**Table of density of states near the Fermi level, formation energy and volume per atom: crystals of two elements**

The table below lists the density of states near the Fermi level, formation energy and volume per atom of 10 crystals of two elements, all calculated with optPBE-vdW in VASP 6.6.1.

```
crystal    structure  DOS within 0.2 eV of the Fermi level (states/eV per atom)  formation energy (eV/atom)  volume per atom (Å³)
Zn3Pt          P-6m2                                                        0.4                     -0.1916                  15.4
Au3Pt          P-6m2                                                        0.4                      0.0236                  17.6
Al3Ru2         P-3m1                                                        0.4                     -0.4698                  15.7
CoGe            C2/m                                                        0.6                     -0.1733                  13.5
WB          I4_1/amd                                                        0.3                     -0.3111                  10.6
CO       zinc blende                                                        0.3                      2.0452                  10.6
TiB         I4_1/amd                                                        0.6                     -0.7958                  10.7
Al3Ni2         P-3m1                                                        0.3                     -0.6294                  14.0
MoB         I4_1/amd                                                        0.3                     -0.4591                  10.5
MnB         I4_1/amd                                                        0.7                     -0.4522                   8.4
```

Of the crystals listed, Au3Pt has the largest volume per atom, at 17.6 Å³, whilst MnB has the smallest, at 8.4 Å³. In this table there is no clear relation between volume per atom and formation energy. Splitting the table, the 4 crystals that contain boron average 10.1 Å³ in volume per atom, and the rest average 14.5 Å³.